Minimum direct gap and effective hole mass of crystals that contain zirconium, computed values

The minimum direct gap and effective hole mass of the 11 crystals that contain zirconium in the following table are calculated values, obtained with PBE as implemented in CP2K. The geometries were taken from an earlier relaxation with PBEsol. Unlike the other columns, the mean atomic mass is derived from the formula rather than calculated.

| crystal | structure | minimum direct gap (eV) | mean atomic mass (u) | hole mass (mₑ) |
|---|---|---|---|---|
| ZrHf2TiO8 | Cm | 3.164 | 52.01 | 3.2 |
| Sr2ZrSnO6 | P4/m | 3.835 | 48.12 | 1.2 |
| Zr2HfSi2GeN8 | Cm | 0.883 | 42.99 | 1.0 |
| Zr2SiN4 | Imma | 1.000 | 38.08 | 0.6 |
| Y2ZrPbO6 | I-42m | 2.267 | 57.22 | 1.6 |
| ZrTiPb2O6 | I4/m | 2.278 | 64.95 | 0.7 |
| ZrP2S6 | Fdd2 | 2.063 | 38.39 | 1.6 |
| ZrZnN2 | Ima2 | 1.148 | 46.15 | 0.8 |
| MgZrO3 | Pnma | 4.133 | 32.71 | 0.9 |
| Zr2TiPb3O9 | Pm | 2.709 | 66.39 | 0.5 |
| Li8ZrO6 | R-3 | 5.323 | 16.18 | 1.3 |

Of all the crystals in the table, ZrHf2TiO8 shows the largest effective hole mass (3.2 mₑ) and Zr2TiPb3O9 the smallest (0.5 mₑ). Within this set, knowing the effective hole mass of a crystal says little about its minimum direct gap.